The mean nearest-neighbour distance, work function and surface energy of films with (110) faces

The following table gathers the mean nearest-neighbour distance, work function and surface energy of 16 films with (110) faces. All values come from calculations with PBEsol, carried out in Quantum ESPRESSO.

```
crystal          crystal structure    film  mean nearest-neighbour distance (Å)  work function (eV)  surface energy (J/m²)
PdPb4(110)                    Ccce   5.9 Å                                2.905                4.00                    0.4
Ti(110)                        fcc   8.6 Å                                2.750                3.37                    2.1
GaInSe2(110)                P4/mmm   5.7 Å                                2.707                4.45                    0.2
TiTaRu2(110)                P4/mmm   6.5 Å                                2.628                4.68                    2.6
TaAlRu2(110)               Heusler   6.5 Å                                2.586                4.66                    2.9
TiCu2AgW(110)                 I4mm   7.7 Å                                2.578                4.27                    2.0
Al2Pt(110)            antifluorite   6.3 Å                                2.503                4.61                    1.6
HfTiSi4(110)                  F222   4.2 Å                                2.455                3.66                    2.1
TiCo(110)                CsCl type   8.3 Å                                2.448                4.18                    2.0
NbP(110)                    I4_1md   3.5 Å                                2.443                4.34                    2.4
Si(110)                   I4_1/amd   6.7 Å                                2.432                4.90                    1.3
Fe5Co2(110)                   C2/m  11.5 Å                                2.386                4.59                    3.0
ZrHf2Ti2N5(110)             I4/mmm   6.6 Å                                2.125                2.47                    1.5
AlIn4N5(110)                  C2/m  12.1 Å                                2.122                4.76                    1.9
Ta2N(110)                 I4_1/amd   4.6 Å                                2.019                3.89                    3.2
RuO2(110)                 I4_1/amd   6.7 Å                                1.907                4.74                    1.7
```

In this table, the mean nearest-neighbour distance and the surface energy show no clear relation to each other. Splitting the table into the 3 crystals that contain tantalum and those that do not, we find mean values of the surface energy of 2.9 J/m² and 1.7 J/m² respectively. The surface energy is highest for Ta2N(110), where it reaches 3.2 J/m², and lowest for GaInSe2(110), where it comes to 0.2 J/m².